We calculated the longitudinal speed of sound and bulk modulus for 10 crystals of two elements, using PBEsol in VASP, and collected the results in the table that follows.

```
crystal            longitudinal speed of sound (km/s)  bulk modulus (GPa)
InTe (I4/mcm)                                     2.7                  26
Mg3Bi2 (C2/m)                                     3.2                  40
EuTe (rock salt)                                  3.2                  40
PdTe2 (CdI2 type)                                 3.6                  69
VAu3 (P4/mmm)                                     3.7                 168
YAg (CsCl type)                                   4.0                  76
CuCl (rock salt)                                  4.1                  75
NiSe (NiAs type)                                  4.8                 138
Si7Sn (I-42m)                                     7.2                  85
MoP (I4_1md)                                      7.3                 239
```

The bulk modulus and the longitudinal speed of sound go the same way on the whole, in that the higher the one, the higher the other, as a rule rather than without fail. The tendency does not hold for every pair. VAu3 has the higher bulk modulus (168 GPa against 75 GPa for CuCl), yet its longitudinal speed of sound of 3.7 km/s is lower than that of CuCl, at 4.1 km/s. Of all the crystals here, the longitudinal speed of sound is highest for MoP (7.3 km/s) and lowest for InTe (2.7 km/s). The 3 crystals that contain tellurium have a mean longitudinal speed of sound of 3.2 km/s, while the others average 4.9 km/s.